Here are the ionisation energy, electron affinity and band gap of 8 films with (100) faces that contain oxygen. None of these values is taken from experiment: each comes from my own PBE calculation in CP2K. All structures were first relaxed with PBEsol, and I used them as they were.

| crystal | crystal structure | film | ionisation energy (eV) | electron affinity (eV) | band gap (eV) |
|---|---|---|---|---|---|
| BaSrTiO4(100) | I4mm | 5.9 Å | 3.543 | 1.7 | 1.8 |
| NaGeNO(100) | Pca2_1 | 8.4 Å | 5.504 | 3.3 | 2.2 |
| BaTa2O6(100) | Pbam | 12.2 Å | 5.851 | 3.2 | 2.7 |
| AlInO3(100) | C2/m | 12.6 Å | 6.699 | 4.1 | 2.6 |
| YNbO4(100) | P2_1 | 10.2 Å | 6.934 | 4.2 | 2.8 |
| Zr5Ti5Se2O18(100) | – | 10 Å, Se at the surface | 6.973 | 4.9 | 2.1 |
| HfGeO4(100) | Cmmm | 9.7 Å | 7.827 | 7.2 | 0.6 |
| TiO2(100) | P4_2/mnm | 4.6 Å | 7.984 | 4.7 | 3.3 |

The band gap is largest for TiO2(100), with 3.3 eV, and smallest for HfGeO4(100), with 0.6 eV. Knowing the ionisation energy of a crystal in this table tells me little about its band gap.